# Computed Young's modulus, bulk modulus and formation energy for crystals that contain silicon

Calculated Young's modulus, bulk modulus and formation energy (method SevenNet-0, code SevenNet 0.13.0) are tabulated for 16 crystals that contain silicon. Unlike the other columns, the mean atomic mass does not come from the calculations but from the formula. Whether every crystal here can be synthesised is not established by the calculations, and some are purely hypothetical.

```
crystal,structure,Young's modulus (GPa),bulk modulus (GPa),mean atomic mass (u),formation energy (eV/atom)
SiGe,I-4m2,77,68.91,50,0.294
Si4GeSnC4,P3m1,160,146.44,35,0.221
Si7Ge4Pb,Cm,64,62.08,58,0.122
Si5SnC6,P3m1,260,185.65,28,-0.007
W2Si3Ge,C2/m,160,191.24,87,-0.297
Ni4Si3Ge,R3,69,172.79,49,-0.386
VW2Si6,Fmmm,196,219.26,65,-0.436
NiRuSiGe,P2_1/m,127,166.54,65,-0.449
V5CrSi2,P-4m2,155,198.85,45,-0.484
CoPtSiGe,Pmn2_1,92,147.39,89,-0.488
HfTaSi4,Pmma,135,156.25,79,-0.506
HfTiSi4,Amm2,121,130.80,56,-0.585
CoIrSi2,Pmn2_1,140,172.36,77,-0.631
PdPt2IrSi4,Pm,59,140.37,100,-0.662
Hf3CoNiSi3,Amm2,127,170.78,92,-0.883
ZrHf2Si4SnO16,P-4m2,243,205.03,39,-2.919
```

A higher Young's modulus mostly goes with a higher bulk modulus. Si4GeSnC4 has a higher Young's modulus than Ni4Si3Ge, 160 GPa against 69 GPa, but a lower bulk modulus, 146.44 GPa against 172.79 GPa. This runs against the trend. In the table, PdPt2IrSi4 has the lowest Young's modulus, 59 GPa, and Si5SnC6 the highest, 260 GPa. Crystals that contain tin, 3 in total, average 221 GPa in Young's modulus. The remaining crystals average 117 GPa.